This table reports the density of states near the Fermi level and defect formation energy of 11 silver vacancies in crystals that contain silver, calculated with PBEsol using VASP.

```
crystal      crystal structure                                                      defect  DOS within 0.4 eV of the Fermi level (states/eV per atom)  defect formation energy (eV)
CuAg5Sn2                  Pmm2                  Ag vacancy (site 1 of 3), cell of 31 atoms                                                      0.282                          0.43
LiAg3                 P6_3/mmc                                Ag vacancy, cell of 23 atoms                                                      0.285                          0.94
AgAu3                     C2/m                                Ag vacancy, cell of 35 atoms                                                      0.295                          0.69
Ag3Au                    P-6m2        Ag vacancy (next to 9 Ag and 3 Au), cell of 35 atoms                                                      0.314                          0.93
YAgAu4                   F-43m                                Ag vacancy, cell of 23 atoms                                                      0.449                          0.73
Ni2CuAg3Sn2               Amm2  Ag vacancy (next to 4 Ag, 4 Ni and 4 Sn), cell of 31 atoms                                                      0.510                          0.35
Ta2AgSb3                 P-4m2                                Ag vacancy, cell of 23 atoms                                                      0.555                          0.50
CaAg                      Cmcm                                Ag vacancy, cell of 23 atoms                                                      0.572                          0.80
Al3CoAg2                  P3m1  Ag vacancy (next to 6 Ag, 3 Al and 3 Co), cell of 23 atoms                                                      0.585                          0.96
FeAgO2                    R-3m                                Ag vacancy, cell of 27 atoms                                                      0.669                          0.02
Fe3Ag               Cu3Au type                                Ag vacancy, cell of 31 atoms                                                      1.050                          3.01
```

Comparing the density of states near the Fermi level with the defect formation energy across the table reveals no systematic trend. The 3 crystals that contain gold have a mean density of states near the Fermi level of 0.353 states/eV per atom, compared with 0.564 states/eV per atom for the rest. Across the table, the density of states near the Fermi level ranges from 0.282 states/eV per atom for the Ag vacancy in CuAg5Sn2 to 1.050 states/eV per atom for the Ag vacancy in Fe3Ag. For each defect, the energy refers to a neutral defect and to atoms exchanged with the pure elements.